Hafnium vacancies and their outward shift of the neighbours and maximum shift of a host atom

Below you will find 11 hafnium vacancies. Their outward shift of the neighbours and maximum shift of a host atom were computed with PET-OMAD-S in UPET.

\begin{tabular}{lrrrr}
\hline
crystal & crystal structure & defect & mean outward shift of neighbours (Å) & max. shift of a host atom (Å) \\
\hline
HfTe2 & – & Hf vacancy, sheet, cell of 35 atoms & -0.07 & 0.1 \\
HfIr3 & Cu3Au type & Hf vacancy, cell of 31 atoms & -0.07 & 0.1 \\
ZrHfTiSe6 & – & Hf vacancy, sheet, cell of 35 atoms & -0.05 & 0.1 \\
HfMoN2 & P-6m2 & Hf vacancy, cell of 31 atoms & -0.05 & 0.2 \\
ZrHfMo2Si2 & Pmc2\_1 & Hf vacancy, cell of 23 atoms & -0.04 & 0.1 \\
HfH2 & I4/mmm & Hf vacancy, cell of 47 atoms & -0.03 & 0.0 \\
ScHf3Al12 & P4mm & Hf vacancy (site 2 of 3), cell of 31 atoms & -0.03 & 0.1 \\
HfTaC2 & R-3m & Hf vacancy, cell of 27 atoms & 0.04 & 0.1 \\
HfNbAlC & P-3m1 & Hf vacancy, cell of 31 atoms & 0.08 & 0.1 \\
ZrHfTiN3 & P3m1 & Hf vacancy, cell of 23 atoms & 0.09 & 0.1 \\
Zr2HfCN2 & P3m1 & Hf vacancy, cell of 23 atoms & 0.10 & 0.1 \\
\hline
\end{tabular}

In this table there is no clear relation between outward shift of the neighbours and maximum shift of a host atom. Taking only the 3 crystals that contain carbon, the mean outward shift of the neighbours comes to 0.07 Å. The rest of the table gives −0.03 Å.